The table lists 8 crystals of space group P4_2/mmc with their density, mean nearest-neighbour distance and net spin moment per atom. We calculated these values with PBEsol, using VASP. Unlike the other columns, the mean atomic mass comes from the formula.

| crystal | mean atomic mass (u) | density (g/cm³) | mean nearest-neighbour distance (Å) | net moment per atom (μB) |
|---|---|---|---|---|
| CoO | 37.47 | 6.8 | 1.854 | 0.2 |
| FeO | 35.92 | 6.1 | 1.886 | 1.0 |
| MnO | 35.47 | 5.4 | 1.933 | 1.6 |
| MnAlCo2 | 49.95 | 7.4 | 2.423 | 1.0 |
| MnPtSb | 123.93 | 10.4 | 2.687 | 1.4 |
| DyNiSb | 114.32 | 8.8 | 2.768 | 1.6 |
| HoPtBi | 189.66 | 12.4 | 2.921 | 1.2 |
| GdPtBi | 187.10 | 12.0 | 2.935 | 2.4 |

A larger net spin moment per atom usually goes with a larger mean nearest-neighbour distance in this set. MnO and HoPtBi run against this trend. MnO has the larger net spin moment per atom (1.6 μB against 1.2 μB). Yet its mean nearest-neighbour distance is smaller (1.933 Å against 2.921 Å). The 3 crystals that contain oxygen have a mean net spin moment per atom of 0.9 μB. The remaining crystals average 1.5 μB.